Given below: minimum direct gap, effective hole mass and effective electron mass of 13 crystals that contain gallium. All values were calculated with r2SCAN, using VASP. Structures: relaxed with PBEsol before these calculations.

| crystal | minimum direct gap (eV) | hole mass (mₑ) | electron mass (mₑ) |
|---|---|---|---|
| GaBSO2 (Ima2) | 2.76 | 3.33 | 0.37 |
| ZnAlGaO4 (R3m) | 2.49 | 1.31 | 0.30 |
| Mg3ScGaO6 (R3m) | 3.30 | 1.30 | 0.51 |
| YGaN2 (Pmc2_1) | 1.69 | 1.05 | 0.25 |
| Al5GaN6 (P3m1) | 4.00 | 0.76 | 0.31 |
| YGaN2 (R-3m) | 2.49 | 0.73 | 0.43 |
| Al3Ga2BN6 (Cm) | 3.58 | 0.70 | 0.32 |
| GaAl3N4 (Cm) | 4.09 | 0.70 | 0.28 |
| AlGa2BN4 (Pm) | 3.38 | 0.62 | 0.31 |
| YAl2GaN4 (P2/m) | 1.91 | 0.46 | 0.28 |
| GaIn2BN4 (Pm) | 1.08 | 0.33 | 0.17 |
| AlGaSbAs (R3m) | 0.86 | 0.15 | 0.22 |
| AlGa2Sb2As (P3m1) | 0.64 | 0.12 | 0.10 |

The largest effective electron mass belongs to Mg3ScGaO6, at 0.51 mₑ. The smallest belongs to AlGa2Sb2As, at 0.10 mₑ. The effective electron mass tends to be larger where the effective hole mass is larger.

An exception: the effective hole mass of YGaN2 (Pmc2_1) is larger than that of AlGa2BN4 (1.05 mₑ against 0.62 mₑ), but its effective electron mass is smaller (0.25 mₑ against 0.31 mₑ). Another exception follows from the values. Effective hole mass: ZnAlGaO4 1.31 mₑ, YGaN2 (R-3m) 0.73 mₑ. Effective electron mass: ZnAlGaO4 0.30 mₑ, YGaN2 (R-3m) 0.43 mₑ. Thus ZnAlGaO4 has the larger effective hole mass of the two, while its effective electron mass is smaller. The effective hole mass of ZnAlGaO4, 1.31 mₑ, is close to that of Mg3ScGaO6, 1.30 mₑ. Their effective electron masses, 0.30 mₑ and 0.51 mₑ, are not. Of the crystals, 3 contain oxygen. Their mean effective electron mass is 0.39 mₑ, against 0.27 mₑ for the others.